Computed lattice parameter a, longitudinal speed of sound and band gap across crystals of space group P-4m2

Here you will find 8 crystals of space group P-4m2 with their lattice parameter a, longitudinal speed of sound and band gap, each value calculated using r2SCAN+rVV10 as implemented in the unnamed plane-wave code.

```
crystal    a (Å)  longitudinal speed of sound (km/s)  band gap (eV)
GaAlAs2     4.00                                5.52          1.473
Ge3Pb       4.21                                3.84          0.000
GaAlSb2     4.34                                4.54          0.743
Li2MnCoP2   3.67                                6.29          0.000
GaAlN2      3.13                                8.77          3.371
Ge3Sn       4.15                                4.68          0.000
SiGe3       3.95                                5.85          0.566
GaAlP2      3.86                                7.09          1.831
```

Looking down the table, you will see that a lower longitudinal speed of sound mostly comes with a larger lattice parameter a, although not in every case. Compare GaAlSb2 with Ge3Pb. The lattice parameter a is 4.34 Å for GaAlSb2 and 4.21 Å for Ge3Pb, so GaAlSb2 has the larger lattice parameter a. Even so, its longitudinal speed of sound is higher: 4.54 km/s against 3.84 km/s. The highest longitudinal speed of sound in the table belongs to GaAlN2, at 8.77 km/s. At the other end, Ge3Pb has the lowest longitudinal speed of sound, at 3.84 km/s. The 3 crystals that contain germanium have a mean longitudinal speed of sound of 4.79 km/s. The others average 6.44 km/s.